## Crystals of space group Fm-3m that contain mercury, with calculated volume per atom, band gap and density

For 9 crystals of space group Fm-3m that contain mercury we calculated the volume per atom, band gap and density with PBE, using VASP, and collected the results in the table below. The mean atomic mass is included for reference. It follows from the formula and involves no calculation of the crystal.

| crystal | volume per atom (Å³) | band gap (eV) | density (g/cm³) | mean atomic mass (u) |
|---|---|---|---|---|
| MnHg2ReO6 | 12.41 | 0.00 | 9.88 | 73.8 |
| ZnFe6HgC2 | 11.25 | 0.00 | 9.22 | 62.5 |
| Cs2CdHgH6 | 16.29 | 0.00 | 5.96 | 58.5 |
| Cs2CdHgF6 | 19.69 | 1.75 | 5.84 | 69.3 |
| Li3Hg | 17.41 | 0.00 | 5.28 | 55.4 |
| Rb2CdHgF6 | 19.02 | 1.68 | 5.22 | 59.8 |
| Cs2CaHgF6 | 19.82 | 3.33 | 5.20 | 62.0 |
| Cs2CdHgCl6 | 30.93 | 0.48 | 4.25 | 79.2 |
| Li6HgCl8 | 19.26 | 2.49 | 3.02 | 35.1 |

Across the table, a larger band gap tends to go with a larger volume per atom. Li6HgCl8 and Cs2CdHgCl6 are an example where the tendency fails: the band gap of Li6HgCl8 is larger (2.49 eV against 0.48 eV), and still its volume per atom, 19.26 Å³, is smaller than the 30.93 Å³ found for Cs2CdHgCl6. Averaging the band gap over the 3 crystals that contain fluorine gives 2.25 eV. The same average over the other crystals gives 0.50 eV.